Below are 17 point defects in crystals that contain scandium. For each, the substitution energy and distance to the site's neighbours are given. The values come from SevenNet-0 calculations in SevenNet 0.13.0.

```
crystal       crystal structure                                                               defect  substitution energy (eV)  mean distance to neighbours (Å)
ScP                   rock salt                                           Hf-doped, cell of 32 atoms                       0.3                           2.6501
Sc2AlGaIn2N6               Pmm2                                           Sn-doped, cell of 24 atoms                       0.9                           2.2376
Sc2PCl3                  P4/mmm                                           Pb-doped, cell of 24 atoms                       4.2                           2.7539
Sc2Si2O7                   C2/m                                           Pb-doped, cell of 33 atoms                       6.8                           2.4664
Sc3AlN4                    Pmmm  C-doped, +0.75% biaxial strain in the (100) plane, cell of 32 atoms                       3.5                           2.2084
Sc2Al                  P6_3/mmc                                           Ga-doped, cell of 36 atoms                      −0.5                           3.0848
LiSc2Pt                 Heusler                                           Ti-doped, cell of 32 atoms                       0.4                           2.7559
LaScPd6                  P4/mmm                                           Au-doped, cell of 32 atoms                       0.0                           2.8676
Sc4In3N7                   C2/m                                            O-doped, cell of 28 atoms                      −2.3                           2.3470
Sc3GaN4                    Pmm2                                           Si-doped, cell of 32 atoms                      −1.3                           2.0184
Sc5AlN6                    C2/m                                           Se-doped, cell of 24 atoms                       3.0                           2.4677
Sc2Al3GaN6                 Amm2                                           Si-doped, cell of 24 atoms                       5.4                           2.4890
ScAl2               cubic Laves                                           Hf-doped, cell of 24 atoms                       0.1                           3.1567
ScGaN2                     P3m1                                           Sn-doped, cell of 36 atoms                       0.8                           2.1143
YScInN3                    I4mm                                           Si-doped, cell of 30 atoms                       3.3                           2.5962
Sc2O3                      C2/m                                            F-doped, cell of 30 atoms                      −0.1                           2.3372
YSc2N3                    P-3m1                                            C-doped, cell of 24 atoms                       3.1                           2.2969
```

There is no clear link between the substitution energy and the distance to the site's neighbours in these data. The mean distance to the site's neighbours is 2.3084 Å for the 9 crystals that contain nitrogen, and 2.7591 Å for the rest. All defects carry no charge. Energies are given for exchange of atoms with the pure elements.